**Computed effective electron masses for crystals of space group R-3m that contain oxygen**

Here are 8 crystals of space group R-3m that contain oxygen. We calculated their effective electron masses with PBE, using VASP. The mean atomic mass is just the formula, worked out. No calculation needed.

```
crystal	mean atomic mass (u)	electron mass (mₑ)
Zn2Al3GaO8	29.2	0.31
LiInO2	38.4	0.32
K2ZrAl2O6	29.0	0.47
ZrTiO4	33.8	1.01
HfSiO4	45.1	0.65
BaNb2Bi2O11	57.3	0.35
CuRhO2	49.6	0.53
Cs2Al2S3O	54.0	0.32
```

Sort by the effective electron mass and look at the mean atomic mass. It jumps around. No clear relation. Average the effective electron mass over the 3 crystals that contain aluminium. You get 0.37 mₑ. Over the rest, 0.57 mₑ. The effective electron mass runs from 0.31 mₑ for Zn2Al3GaO8 up to 1.01 mₑ for ZrTiO4.